**Table of band gaps for crystals that contain selenium**

In this round I calculated band gaps for 10 crystals that contain selenium using VASP with HSE06+D3(BJ), and I list the values here. All structures were relaxed beforehand with PBE, and I kept them fixed for the calculations reported here. Unlike the other columns, the mean atomic mass needs no calculation beyond the formula.

| crystal | structure | mean atomic mass (u) | band gap (eV) |
|---|---|---|---|
| Hg5PbSe6 | P3m1 | 140.33 | 0.433 |
| Cs5AgSeS2 | Cm | 101.72 | 1.654 |
| Cs5AgSe3 | P-62m | 112.15 | 1.658 |
| Mg6Te3Se2S | P-62m | 59.89 | 1.851 |
| Zn8TeSe2S5 | Pm | 60.56 | 1.857 |
| ZnSe | wurtzite | 72.18 | 2.341 |
| NaBiP2Se6 | P2_1 | 76.77 | 2.451 |
| AgBiP2Se6 | P2_1 | 85.26 | 2.499 |
| CaSe | rock salt | 59.52 | 3.072 |
| Mg6Se5S | P3m1 | 47.73 | 3.624 |

I see a general tendency for a higher mean atomic mass to go with a smaller band gap. I note an exception in AgBiP2Se6 compared with Mg6Te3Se2S: its mean atomic mass is higher (85.26 u versus 59.89 u), while its band gap is larger (2.499 eV versus 1.851 eV). The band gap ranges from 0.433 eV for Hg5PbSe6 to 3.624 eV for Mg6Se5S. I should add that these calculations say nothing about whether every one of these crystals can be made. Some exist only on paper.